The change in volume per atom, distance to the site's neighbours and maximum gap near the Fermi level of point defects in crystals that contain sulfur

Each row of the table is one of 10 point defects in crystals that contain sulfur. The columns give the change in volume per atom, distance to the site's neighbours and maximum gap near the Fermi level from r2SCAN+rVV10 calculations. VASP was used for all of them.

| crystal | crystal structure | defect | change in volume (%) | mean distance to neighbours (Å) | max. gap near the Fermi level (eV) |
|---|---|---|---|---|---|
| PdGeS3 | C2/m | 25% Pt | 0.1 | 2.3281 | 1.30 |
| SnS2 | P6_3mc | 12.5% Hf | 0.0 | 2.5613 | 1.03 |
| Ge2SeS | Pmn2_1 | 12.5% Cl | 0.0 | 2.7395 | 0.95 |
| SnPS3 | Pc | 25% Al | 2.4 | 2.9529 | 0.95 |
| PtS2 | CdI2 type | In-doped, cell of 27 atoms | -0.1 | 2.5838 | 0.66 |
| HfS2 | CdI2 type | Ni-doped, cell of 27 atoms | -1.7 | 2.3419 | 0.52 |
| Te4S5 | P1 | 25% Sb | -5.1 | 2.4804 | 0.39 |
| In2SeS | P-6m2 | 25% Hg | -1.1 | 2.6418 | 0.29 |
| MoTeS | P-6m2 | As-doped, cell of 24 atoms | -0.3 | 2.5634 | 0.27 |
| Ge4TeSeS2 | Pm | 12.5% Ga | -2.2 | 2.5820 | 0.21 |

The change in volume per atom and the maximum gap near the Fermi level tend to go together. A larger change in volume per atom mostly comes with a larger maximum gap near the Fermi level. One exception is As-doped MoTeS against Ni-doped HfS2. As-doped MoTeS has the larger change in volume per atom (-0.3 % against -1.7 %). Yet its maximum gap near the Fermi level is smaller: 0.27 eV against 0.52 eV. Consider the 3 crystals that contain tellurium. Their maximum gap near the Fermi level averages 0.29 eV. For all other crystals, the average is 0.81 eV.